The table below lists the volume per atom, bulk modulus and elastic constant C11 of 13 crystals that contain cobalt, all calculated with MACE-MPA-0 in MACE 0.3.16.

| crystal | volume per atom (Å³) | bulk modulus (GPa) | C11 (GPa) |
|---|---|---|---|
| Co8Si7Ge (R3) | 10.930 | 245.1 | 415 |
| Co2P (antifluorite) | 11.350 | 207.6 | 383 |
| TiAlCo6 (P4/mmm) | 11.584 | 172.2 | 227 |
| VCo3Si3Ge (R3) | 11.788 | 194.2 | 316 |
| Co2Mo (cubic Laves) | 12.031 | 196.1 | 312 |
| TiNbCo6 (P-6m2) | 12.069 | 204.9 | 343 |
| CoRh (NiAs type) | 12.943 | 225.8 | 411 |
| Co4PtRu2Si2Ge2 (P3m1) | 13.331 | 191.7 | 286 |
| Ti3Co3SiGe2 (P-62m) | 13.491 | 181.9 | 257 |
| CdCo2O3 (I-4m2) | 13.671 | 120.5 | 176 |
| TiAl6Co (P-6m2) | 15.488 | 119.0 | 190 |
| CoNiRuGe6 (P3m1) | 16.070 | 121.3 | 155 |
| CoPb2TeSe2 (P3m1) | 25.182 | 46.9 | 76 |

A higher elastic constant C11 mostly goes together with a smaller volume per atom in this table, although some crystals depart from this. The tendency does not hold for CoRh and TiAlCo6. Here the crystal with the higher elastic constant C11, CoRh (411 GPa against 227 GPa), has the larger volume per atom: 12.943 Å³ against 11.584 Å³. Of all the crystals in the table, CoPb2TeSe2 has the largest volume per atom, 25.182 Å³, and Co8Si7Ge the smallest, 10.930 Å³.